## Point defects in crystals that contain nitrogen compared by maximum gap near the Fermi level and distance to the site's neighbours

For 6 point defects in crystals that contain nitrogen, maximum gap near the Fermi level and distance to the site's neighbours were calculated with r2SCAN+D4, using the unnamed plane-wave code. The results are collected below.

```
crystal     crystal structure                      defect  max. gap near the Fermi level (eV)  mean distance to neighbours (Å)
B3PC6N2                    P1   S-doped, cell of 48 atoms                                1.76                           1.8257
CuPN2                   I-42d  Ga-doped, cell of 32 atoms                                2.24                           1.8849
CdCN2                    R-3m                    6.25% Ga                                2.50                           2.0970
AlGa3In2N6               P3m1   O-doped, cell of 36 atoms                                0.64                           2.0480
Li4HN                  I4_1/a   C-doped, cell of 60 atoms                                1.00                           2.1298
Zn3N2                    Ia-3   C-doped, cell of 40 atoms                                0.24                           2.0689
```

No crystal in the table exceeds the maximum gap near the Fermi level of CdCN2 with 6.25% Ga, 2.50 eV, and none falls below that of C-doped Zn3N2, 0.24 eV. Across these crystals, the maximum gap near the Fermi level varies without a clear dependence on the distance to the site's neighbours.